### Computed minimum direct gaps for a set of crystals that contain titanium

Calculations with HSE06, carried out in VASP, gave the minimum direct gaps of 15 crystals that contain titanium shown in the table. All crystal structures had been relaxed with r2SCAN+D3(BJ) before these calculations. The mean atomic mass in the table was obtained from the chemical formula and was not a result of the calculations.

| crystal | mean atomic mass (u) | minimum direct gap (eV) |
|---|---|---|
| MgTiO3 (P4mm) | 24 | 4.98 |
| ZrTiS4 (P-3m1) | 45 | 1.16 |
| ZrTiP2Cl2 (Pm) | 45 | 2.32 |
| TiSnS4 (P3m1) | 49 | 1.41 |
| ZrTiSeS3 (P3m1) | 52 | 0.96 |
| HfTiS4 (P3m1) | 59 | 1.30 |
| HfTiS4 (P-3m1) | 59 | 1.27 |
| TiPtS4 (P2/m) | 62 | 1.25 |
| ZrHf2TiS8 (P2/m) | 63 | 1.45 |
| Hf2TiS6 (P-3m1) | 66 | 1.35 |
| TiSn2Se3S3 (R3) | 69 | 1.29 |
| Hf3TiS8 (P2/m) | 70 | 1.57 |
| Hf4TiSnS12 (P-1) | 70 | 1.29 |
| Hf2TiSe6 (P-3m1) | 98 | 0.87 |
| ZrTiI8 (C2) | 115 | 2.02 |

The minimum direct gap was largest for MgTiO3 (4.98 eV) and smallest for Hf2TiSe6 (0.87 eV). No clear relation between the mean atomic mass and the minimum direct gap was found in this table.

Whether all of these crystals can actually be made was not addressed by the calculations, and some of them exist only on paper.